Properties of crystals that contain silver: bulk modulus, shear modulus and Poisson's ratio

In the following table, 11 crystals that contain silver are compared by their bulk modulus, shear modulus and Poisson's ratio, as calculated with MACE-MPA-0 in MACE.

<table>
<tr><th>crystal</th><th>structure</th><th>bulk modulus (GPa)</th><th>shear modulus (GPa)</th><th>Poisson's ratio</th></tr>
<tr><td>AlInAg2Se4</td><td>Aem2</td><td>43</td><td>11.8</td><td>0.37</td></tr>
<tr><td>In3AgP2Se2</td><td>P-4m2</td><td>51</td><td>17.4</td><td>0.35</td></tr>
<tr><td>In2NiAg</td><td>P2/m</td><td>73</td><td>30.5</td><td>0.32</td></tr>
<tr><td>LiTa2AgS6</td><td>Cmmm</td><td>79</td><td>18.8</td><td>0.39</td></tr>
<tr><td>ScAgSi</td><td>P-62m</td><td>99</td><td>62.4</td><td>0.24</td></tr>
<tr><td>CuAg</td><td>P2_1/m</td><td>99</td><td>30.2</td><td>0.36</td></tr>
<tr><td>ZrCu2Ag</td><td>Heusler</td><td>113</td><td>37.8</td><td>0.35</td></tr>
<tr><td>TiAl2Ag</td><td>P4/mmm</td><td>119</td><td>69.9</td><td>0.25</td></tr>
<tr><td>LiAgIr2O6</td><td>R3</td><td>160</td><td>53.9</td><td>0.35</td></tr>
<tr><td>NbCoAgRh</td><td>Pmmm</td><td>190</td><td>80.1</td><td>0.32</td></tr>
<tr><td>AgRu3</td><td>Cmmm</td><td>236</td><td>106.9</td><td>0.30</td></tr>
</table>

At 0.39, LiTa2AgS6 has the highest Poisson's ratio in the table, and ScAgSi, at 0.24, has the lowest. Crystals with a higher Poisson's ratio generally have a lower shear modulus. Compared with In3AgP2Se2, CuAg has a higher Poisson's ratio (0.36 versus 0.35) but a higher shear modulus (30.2 GPa versus 17.4 GPa), contrary to the general pattern.

Such calculations leave open whether all the crystals listed can be made, and some exist only as theoretical structures.